Crystals that contain zinc: effective hole mass, density, formation energy and effective electron mass

The following table gives the effective hole mass, density, formation energy and effective electron mass of 11 crystals that contain zinc, as calculated with PBE+D3 in SIESTA 5.4.2.

```
crystal             hole mass (mₑ)  density (g/cm³)  formation energy (eV/atom)  electron mass (mₑ)
MgZn2CdO4 (I4/mmm)             0.7             6.31                      −1.674               0.181
Zn2TeSe (P3m1)                 0.2             5.30                      −0.401               0.089
Mg3Zn4O7 (R3m)                 0.9             4.34                      −2.013               0.244
Zn3CdP8 (C222)                 0.3             3.94                      −0.155               0.263
Mg3ZnSe4 (Cm)                  0.5             3.67                      −1.123               0.170
ZnCdSiO4 (Imma)                1.1             5.82                      −1.826               0.271
Zn3Cd4Te6Se (Cm)               0.2             5.62                      −0.360               0.071
Zn6TeSeS4 (R3)                 0.4             4.61                      −0.708               0.156
MgZnCd2S4 (P222_1)             0.4             3.95                      −0.971               0.180
MgZnCdO3 (Cm)                  0.6             5.12                      −1.849               0.187
MgZnSiO4 (Imma)                1.1             4.42                      −2.420               0.318
```

In most cases, a higher formation energy was accompanied by a smaller effective hole mass. An exception to this tendency was Zn3CdP8: its formation energy was higher than that of Zn2TeSe (−0.155 eV/atom against −0.401 eV/atom), yet its effective hole mass was larger (0.3 mₑ against 0.2 mₑ). The crystals ZnCdSiO4 and MgZnCdO3 had nearly the same formation energy (−1.826 eV/atom and −1.849 eV/atom) but clearly different values of effective hole mass (1.1 mₑ and 0.6 mₑ). Among these crystals, MgZnSiO4 had the lowest formation energy (−2.420 eV/atom) and Zn3CdP8 the highest (−0.155 eV/atom).